Computed mean nearest-neighbour distance and density for crystals of space group P3m1

We calculated the mean nearest-neighbour distance and density of 10 crystals of space group P3m1 using MACE-MPA-0 as implemented in MACE 0.3.16. The table below collects the values. No calculation was needed for the mean atomic mass, which followed from each formula.

| crystal | mean atomic mass (u) | mean nearest-neighbour distance (Å) | density (g/cm³) |
|---|---|---|---|
| Ta3NbC2 | 109.96 | 2.1938 | 13.2 |
| AlIn3Sb4 | 107.31 | 2.7916 | 5.2 |
| CrCoAsP | 54.21 | 2.3206 | 6.7 |
| In3P2N | 70.07 | 2.3769 | 5.1 |
| LaYAl2O6 | 37.78 | 2.1059 | 5.2 |
| Al2BP3 | 26.28 | 2.1862 | 2.4 |
| Mn5PbTe5Se | 99.91 | 2.7418 | 4.9 |
| HfTa3Nb2N6 | 82.60 | 2.2063 | 12.4 |
| Ge3SnO8 | 38.72 | 1.7505 | 2.8 |
| Mg2HgTe2Se | 97.23 | 2.7284 | 4.8 |

The mean nearest-neighbour distance and the mean atomic mass tended to go up together in this table. The tendency did not hold for In3P2N and Ta3NbC2. Although In3P2N had the larger mean nearest-neighbour distance, 2.3769 Å against 2.1938 Å, its mean atomic mass was lower (70.07 u against 109.96 u). The expected order also failed to hold for Al2BP3 and Ge3SnO8. It was Al2BP3 that had the larger mean nearest-neighbour distance, 2.1862 Å against 1.7505 Å, but the mean atomic mass of Al2BP3 was lower, 26.28 u against 38.72 u for Ge3SnO8. Al2BP3 and HfTa3Nb2N6 had nearly the same mean nearest-neighbour distance, 2.1862 Å and 2.2063 Å, but clearly different mean atomic masses: 26.28 u and 82.60 u. The largest mean nearest-neighbour distance belonged to AlIn3Sb4 (2.7916 Å), the smallest to Ge3SnO8 (1.7505 Å). Not all of these crystals were necessarily makeable, and calculations like these could not tell. Some existed only on paper.